**Volume per atom and net spin moment per atom for a set of crystals that contain manganese**

Table entries give the volume per atom and net spin moment per atom for 8 crystals that contain manganese. These values come from PBE+U calculations carried out in VASP 6.6.1. Unlike the other columns, the mean atomic mass comes from the formula alone. Whether each of these crystals can actually be made is not shown by such calculations. Some are known only on paper.

| crystal | volume per atom (Å³) | net moment per atom (μB) | mean atomic mass (u) |
|---|---|---|---|
| MnZn6O8 (Fm-3m) | 10.2 | 0.20 | 38.35 |
| Li2Nb2Mn2O9 (C2/c) | 11.1 | 0.53 | 30.24 |
| LuY2Mn3O9 (P6_3cm) | 12.6 | 0.00 | 44.11 |
| MnCd3FeO5 (Cm) | 12.7 | 0.00 | 52.80 |
| LiMnAgF6 (P-3) | 13.2 | 0.33 | 31.53 |
| MnFe4O7 (C2/c) | 13.8 | 0.00 | 32.53 |
| Mg4Mn6O13 (I-43m) | 14.4 | 1.04 | 27.60 |
| RbMnTlF6 (Imma) | 19.9 | 0.00 | 50.97 |

The mean atomic mass and the net spin moment per atom tend to move in opposite directions. The tendency does not hold for MnZn6O8 and MnFe4O7. Of the two, MnZn6O8 has the higher mean atomic mass, at 38.35 u compared with 32.53 u. Its net spin moment per atom, however, is larger: 0.20 μB compared with 0.00 μB.